# Worked example: density of states near the Fermi level, defect formation energy and maximum shift of a host atom of carbon interstitials

Here we look at 14 carbon interstitials. Their density of states near the Fermi level, defect formation energy and maximum shift of a host atom, given in the table, come from calculations with PBE carried out in VASP 6.6.1.

```json
[
  {"crystal": "Ti2CN", "crystal structure": "R-3m", "defect": "C interstitial, cell of 29 atoms", "DOS within 0.4 eV of the Fermi level (states/eV per atom)": 0.32, "defect formation energy (eV)": 5.479, "max. shift of a host atom (Å)": 0.601},
  {"crystal": "WB2", "crystal structure": "P6_3/mmc", "defect": "C interstitial, cell of 49 atoms", "DOS within 0.4 eV of the Fermi level (states/eV per atom)": 0.28, "defect formation energy (eV)": 5.077, "max. shift of a host atom (Å)": 0.771},
  {"crystal": "Zr4HfCN4", "crystal structure": "Cm", "defect": "C interstitial, cell of 31 atoms", "DOS within 0.4 eV of the Fermi level (states/eV per atom)": 0.28, "defect formation energy (eV)": 4.353, "max. shift of a host atom (Å)": 1.358},
  {"crystal": "WP", "crystal structure": "WC type", "defect": "C interstitial, cell of 37 atoms", "DOS within 0.4 eV of the Fermi level (states/eV per atom)": 0.40, "defect formation energy (eV)": 3.746, "max. shift of a host atom (Å)": 0.166},
  {"crystal": "MoN", "crystal structure": "P6_3/mmc", "defect": "C interstitial, −1% biaxial strain in the (0001) plane, cell of 33 atoms", "DOS within 0.4 eV of the Fermi level (states/eV per atom)": 0.39, "defect formation energy (eV)": 3.661, "max. shift of a host atom (Å)": 0.825},
  {"crystal": "Sb", "crystal structure": "R-3m", "defect": "C interstitial, cell of 33 atoms", "DOS within 0.4 eV of the Fermi level (states/eV per atom)": 0.31, "defect formation energy (eV)": 3.485, "max. shift of a host atom (Å)": 0.677},
  {"crystal": "ScTaC2", "crystal structure": "R-3m", "defect": "C interstitial, cell of 29 atoms", "DOS within 0.4 eV of the Fermi level (states/eV per atom)": 0.20, "defect formation energy (eV)": 3.477, "max. shift of a host atom (Å)": 0.443},
  {"crystal": "CoSi2", "crystal structure": "I4/mmm", "defect": "C interstitial, −1.2% biaxial strain in the (001) plane, cell of 25 atoms", "DOS within 0.4 eV of the Fermi level (states/eV per atom)": 0.22, "defect formation energy (eV)": 3.405, "max. shift of a host atom (Å)": 1.464},
  {"crystal": "RuO2", "crystal structure": "P4_2/mnm", "defect": "C interstitial, cell of 25 atoms", "DOS within 0.4 eV of the Fermi level (states/eV per atom)": 0.53, "defect formation energy (eV)": 3.251, "max. shift of a host atom (Å)": 0.420},
  {"crystal": "ScS", "crystal structure": "rock salt", "defect": "C interstitial, cell of 33 atoms", "DOS within 0.4 eV of the Fermi level (states/eV per atom)": 0.49, "defect formation energy (eV)": 3.169, "max. shift of a host atom (Å)": 0.919},
  {"crystal": "TaSnS2", "crystal structure": "P6_3/mmc", "defect": "C interstitial, cell of 33 atoms", "DOS within 0.4 eV of the Fermi level (states/eV per atom)": 0.37, "defect formation energy (eV)": 3.027, "max. shift of a host atom (Å)": 1.252},
  {"crystal": "ZrMoN2", "crystal structure": "P-6m2", "defect": "C interstitial, cell of 33 atoms", "DOS within 0.4 eV of the Fermi level (states/eV per atom)": 0.43, "defect formation energy (eV)": 1.451, "max. shift of a host atom (Å)": 0.839},
  {"crystal": "Ba3Ca", "crystal structure": "P6_3/mmc", "defect": "C interstitial, cell of 25 atoms", "DOS within 0.4 eV of the Fermi level (states/eV per atom)": 1.66, "defect formation energy (eV)": 1.243, "max. shift of a host atom (Å)": 0.498},
  {"crystal": "TiAl6W", "crystal structure": "P4/mmm", "defect": "C interstitial, cell of 33 atoms", "DOS within 0.4 eV of the Fermi level (states/eV per atom)": 0.34, "defect formation energy (eV)": 1.228, "max. shift of a host atom (Å)": 0.111}
]
```

In this set of crystals, knowing the maximum shift of a host atom tells us little about the density of states near the Fermi level. Of all the crystals in the table, the C interstitial in CoSi2 has the largest maximum shift of a host atom, 1.464 Å, and the C interstitial in TiAl6W the smallest, 0.111 Å. Taking the 3 crystals that contain tungsten as one group, we find a mean maximum shift of a host atom of 0.349 Å, and for all other crystals 0.845 Å.

We treat the defects as neutral and take their energies for atoms exchanged with the pure elements.